This table collects calculated density and mean nearest-neighbour distance for 12 crystals of three elements, obtained with PBE as implemented in SIESTA 5.4.2. The column of mean atomic mass derives from the chemical formula rather than from the calculations.

```json
[
  {"crystal": "AlHO2", "structure": "Pnnm", "density (g/cm³)": 3.500, "mean atomic mass (u)": 15.00, "mean nearest-neighbour distance (Å)": 1.393},
  {"crystal": "LiNiH2", "structure": "P4/mmm", "density (g/cm³)": 4.417, "mean atomic mass (u)": 16.91, "mean nearest-neighbour distance (Å)": 1.823},
  {"crystal": "Na4Cl3F", "structure": "Pm-3m", "density (g/cm³)": 2.119, "mean atomic mass (u)": 27.16, "mean nearest-neighbour distance (Å)": 2.771},
  {"crystal": "NaNbO3", "structure": "R3c", "density (g/cm³)": 4.404, "mean atomic mass (u)": 32.78, "mean nearest-neighbour distance (Å)": 2.012},
  {"crystal": "Al2CoRh", "structure": "P4/mmm", "density (g/cm³)": 7.032, "mean atomic mass (u)": 53.95, "mean nearest-neighbour distance (Å)": 2.548},
  {"crystal": "BaSnO3", "structure": "P6_3/mmc", "density (g/cm³)": 5.896, "mean atomic mass (u)": 60.81, "mean nearest-neighbour distance (Å)": 2.309},
  {"crystal": "ZrSeS", "structure": "Imma", "density (g/cm³)": 4.421, "mean atomic mass (u)": 67.42, "mean nearest-neighbour distance (Å)": 2.623},
  {"crystal": "CsBSe3", "structure": "P2_1/c", "density (g/cm³)": 4.070, "mean atomic mass (u)": 76.13, "mean nearest-neighbour distance (Å)": 2.410},
  {"crystal": "LaSiGe", "structure": "I-4m2", "density (g/cm³)": 5.680, "mean atomic mass (u)": 79.88, "mean nearest-neighbour distance (Å)": 2.724},
  {"crystal": "Zn4Te3S", "structure": "P-43m", "density (g/cm³)": 5.255, "mean atomic mass (u)": 84.55, "mean nearest-neighbour distance (Å)": 2.500},
  {"crystal": "La4P3S", "structure": "Pm-3m", "density (g/cm³)": 5.180, "mean atomic mass (u)": 85.08, "mean nearest-neighbour distance (Å)": 3.010},
  {"crystal": "HfTiGe2", "structure": "P-6m2", "density (g/cm³)": 8.559, "mean atomic mass (u)": 92.90, "mean nearest-neighbour distance (Å)": 2.782}
]
```

There is a tendency for the mean nearest-neighbour distance to be larger where the mean atomic mass is higher. One case against the tendency: CsBSe3, with a higher mean atomic mass than Na4Cl3F (76.13 u against 27.16 u), has a mean nearest-neighbour distance of 2.410 Å, which is smaller than the 2.771 Å of Na4Cl3F.